**Band gap and mean nearest-neighbour distance across a set of crystals that contain tellurium**

Using LDA calculations run in VASP 6.6.1, the band gap and mean nearest-neighbour distance were determined for 8 crystals that contain tellurium. The results are shown below.

\begin{tabular}{lrrr}
\hline
crystal & structure & band gap (eV) & mean nearest-neighbour distance (Å) \\
\hline
ZnCu2SiTe4 & I-42m & 0.18 & 2.5252 \\
W2TeSe3 & P3m1 & 0.72 & 2.5507 \\
Cd2TeS & P-4m2 & 0.39 & 2.5921 \\
Cd4TeSe3 & P-43m & 0.35 & 2.6381 \\
BeHg4Te5 & Imm2 & 0.00 & 2.6428 \\
Hg5TeSe4 & I-4m2 & 0.00 & 2.6563 \\
GaIn2Te4 & P3m1 & 0.00 & 2.7560 \\
Pb4Te3S & Pm-3m & 0.00 & 3.1367 \\
\hline
\end{tabular}

- For Cd4TeSe3 and BeHg4Te5, the mean nearest-neighbour distance takes almost the same value (2.6381 Å and 2.6428 Å), whereas the band gap clearly does not (0.35 eV and 0.00 eV).
- On the whole, the band gap runs against the mean nearest-neighbour distance, with crystals of larger mean nearest-neighbour distance mostly showing a smaller band gap.
- The trend does not hold for every pair. For Cd2TeS the mean nearest-neighbour distance is 2.5921 Å, larger than the 2.5252 Å of ZnCu2SiTe4, but the band gap of Cd2TeS is 0.39 eV, which is larger than the 0.18 eV found for ZnCu2SiTe4.
- For the 3 crystals that contain selenium, the band gap averages 0.36 eV. The remaining entries average 0.11 eV.

Band gaps calculated with LDA are usually smaller than the measured ones.